The following table summarises the density of states near the Fermi level, maximum atomic spin moment, work function and mean nearest-neighbour distance obtained so far for 8 films with (101) faces. Every value comes from a calculation with PBEsol, run in VASP.

```
crystal        crystal structure                   film  DOS within 0.2 eV of the Fermi level (states/eV per atom)  max. spin moment of an atom (μB)  work function (eV)  mean nearest-neighbour distance (Å)
FePt(101)                 P4/mmm                 17.5 Å                                                       0.77                               3.0               5.180                                 2.63
KFe2As2(101)              I4/mmm                  3.6 Å                                                       0.63                               2.1               4.362                                 2.51
CsMn2P2(101)              I4/mmm                 10.9 Å                                                       0.61                               2.9               3.844                                 2.47
FeNi(101)                 P4/mmm                  6.1 Å                                                       0.92                               2.7               5.003                                 2.45
FeGe2(101)                I4/mcm                  9.4 Å                                                       0.59                               1.6               4.509                                 2.42
LaCo2As2(101)             I4/mmm                  3.7 Å                                                       0.93                               0.4               4.625                                 2.37
Gd2BiO2(101)              I4/mmm                  3.7 Å                                                       0.33                               6.8               3.439                                 2.36
Co10B3C2(101)                  –  8 Å, C at the surface                                                       1.18                               1.2               4.627                                 1.99
```

There is a general tendency for the density of states near the Fermi level to be higher where the work function is larger, even if not every crystal follows it. The comparison between FePt(101) and LaCo2As2(101) runs the other way. Although the work function of FePt(101) is larger, at 5.180 eV against 4.625 eV, its density of states near the Fermi level is lower, at 0.77 states/eV per atom against 0.93 states/eV per atom. Of all the entries, FePt(101) shows the largest work function, namely 5.180 eV, and Gd2BiO2(101) the smallest, namely 3.439 eV. The 4 crystals that contain iron have a mean work function of 4.764 eV, against 4.134 eV for the remaining ones.